Computed distance to the site's neighbours and density of states near the Fermi level for point defects in crystals that contain molybdenum

This table holds distance to the site's neighbours and density of states near the Fermi level for 13 point defects in crystals that contain molybdenum. The calculations used r2SCAN+D3(BJ) as implemented in VASP 6.6.1.

| crystal | crystal structure | defect | mean distance to neighbours (Å) | DOS within 0.4 eV of the Fermi level (states/eV per atom) |
|---|---|---|---|---|
| TiMoS4 | R3m | P-doped, cell of 24 atoms | 2.40 | 0.18 |
| ZrMoS4 | P-6m2 | P-doped, cell of 24 atoms | 2.44 | 0.23 |
| Nb2WMoS8 | Pmm2 | 12.5% Bi | 2.68 | 0.36 |
| W3MoTe4Se4 | Pm | 25% Br | 2.61 | 0.25 |
| ReWMo2S8 | Pmm2 | 6.25% P | 2.43 | 0.25 |
| NbMoSe4 | P-6m2 | 25% Cl | 2.53 | 0.02 |
| TaMo3S8 | P-6m2 | 4.17% N | 2.02 | 0.18 |
| MoTeSe | Pm | 25% Sb | 2.77 | 0.41 |
| TaMo3Se8 | P-6m2 | 12.5% Bi | 2.97 | 0.33 |
| Mo2Te3Se | Pm | 8.33% Bi | 2.84 | 0.35 |
| W3MoTe8 | Pm | 6.25% Br | 2.80 | 0.25 |
| NbW2MoSe8 | Pmm2 | Cl-doped, cell of 24 atoms | 2.49 | 0.29 |
| WMoTe4 | Pmn2_1 | 12.5% As | 2.64 | 0.32 |

MoTeSe with 25% Sb has the highest density of states near the Fermi level, at 0.41 states/eV per atom. NbMoSe4 with 25% Cl has the lowest density of states near the Fermi level, at 0.02 states/eV per atom. The distance to the site's neighbours and the density of states near the Fermi level mostly go together: a larger distance to the site's neighbours usually means a higher density of states near the Fermi level. Not all crystals follow this. NbMoSe4 with 25% Cl has a larger distance to the site's neighbours than ReWMo2S8 with 6.25% P, 2.53 Å against 2.43 Å. Its density of states near the Fermi level, 0.02 states/eV per atom, is still lower than the 0.25 states/eV per atom of ReWMo2S8 with 6.25% P. MoTeSe with 25% Sb and W3MoTe8 with 6.25% Br match closely in distance to the site's neighbours, at 2.77 Å and 2.80 Å. In density of states near the Fermi level they differ clearly, at 0.41 states/eV per atom and 0.25 states/eV per atom.